**Elastic constant C13 and mean nearest-neighbour distance for a set of crystals of space group P6_3/mmc**

The table lists 12 crystals of space group P6_3/mmc together with their elastic constant C13 and mean nearest-neighbour distance, calculated with r2SCAN in the unnamed plane-wave code.

| crystal | C13 (GPa) | mean nearest-neighbour distance (Å) |
|---|---|---|
| ZnWN2 | 131 | 2.135 |
| Ti2InGe | 76 | 2.622 |
| V4SiC3 | 166 | 2.100 |
| Zr2TlC | 61 | 2.526 |
| Rb3Mo2Cl9 | 7 | 2.648 |
| Ga2CS | 50 | 2.279 |
| BaNbS3 | 22 | 2.686 |
| Ta4SiC3 | 212 | 2.262 |
| Rb3W2Cl9 | 9 | 2.642 |
| MnAl2Si | 57 | 2.456 |
| SrCuN | 48 | 2.371 |
| NaIn2 | 17 | 3.049 |

With respect to the mean nearest-neighbour distance, the extremes are NaIn2 at 3.049 Å and V4SiC3 at 2.100 Å. A higher elastic constant C13 goes, as a rule, with a smaller mean nearest-neighbour distance. A counterexample is provided by Ti2InGe and Ga2CS. The elastic constant C13 is 76 GPa for Ti2InGe and 50 GPa for Ga2CS, so that of Ti2InGe is higher. The mean nearest-neighbour distance is 2.622 Å for Ti2InGe and 2.279 Å for Ga2CS, so that of Ti2InGe is larger.